### Band gaps of crystals that contain germanium

Below, the table shows the band gaps of 9 crystals that contain germanium, as we calculate them with LDA in VASP. The crystal structures come from an earlier relaxation with PBE. We do not calculate the mean atomic mass. We take it from the formula of each crystal.

\begin{tabular}{lrr}
\hline
crystal & mean atomic mass (u) & band gap (eV) \\
\hline
GeO2 (C2/c) & 34.88 & 3.22 \\
SiGeO4 (C222\_1) & 27.45 & 3.90 \\
V2WGe6 (C222) & 80.17 & 0.00 \\
SiGeN2O (P2\_1) & 28.95 & 3.57 \\
Nb2GeSn (P3m1) & 94.29 & 0.00 \\
SiGe3N4O2 (P1) & 33.40 & 3.03 \\
Ge2N2O (Cmc2\_1) & 37.85 & 2.53 \\
PtIrGe2 (Pmc2\_1) & 133.14 & 0.00 \\
Si4Ge3Sn (P3m1) & 56.12 & 0.00 \\
\hline
\end{tabular}

Taking the 5 crystals that contain oxygen as one group, we obtain a mean band gap of 3.25 eV. The other crystals give 0.00 eV. Most crystals follow one pattern here: the higher the mean atomic mass, the smaller the band gap. GeO2 does not follow this trend. Its mean atomic mass is higher than that of SiGe3N4O2 (34.88 u against 33.40 u), but its band gap is larger (3.22 eV against 3.03 eV).